Exercise: shear modulus, Poisson's ratio and elastic constant C44 of crystals of space group P-6m2

Each row of the table is one of 13 crystals of space group P-6m2. The columns give shear modulus, Poisson's ratio and elastic constant C44, calculated with PET-OMat-S and the program UPET.

| crystal | shear modulus (GPa) | Poisson's ratio | C44 (GPa) |
|---|---|---|---|
| Co2BiP | 13.1 | 0.441 | 3 |
| PdIr4Si | 34.2 | 0.439 | 53 |
| Al7Co | 10.8 | 0.438 | 1 |
| MgZrHg6 | 8.6 | 0.431 | 15 |
| Ni2BiAs | 27.9 | 0.380 | 29 |
| Mg4As2Te | 9.5 | 0.379 | 4 |
| Al5Co3Ir2 | 38.2 | 0.352 | 15 |
| ScCdSi | 23.9 | 0.350 | 49 |
| Ir9Mo | 131.6 | 0.320 | 86 |
| CoCuRu2 | 110.8 | 0.277 | 91 |
| HfCrN2 | 153.5 | 0.273 | 153 |
| FeCo2Ni | 80.1 | 0.273 | 69 |
| Ta4WN5 | 203.7 | 0.252 | 170 |

The Poisson's ratio and the elastic constant C44 are roughly opposed here. A higher Poisson's ratio generally comes with a lower elastic constant C44. An exception to the trend: PdIr4Si has a higher Poisson's ratio than Mg4As2Te (0.439 against 0.379), but a higher elastic constant C44 (53 GPa against 4 GPa). Look at the column for the Poisson's ratio. Its largest entry, 0.441, is that of Co2BiP. Its smallest entry, 0.252, is that of Ta4WN5.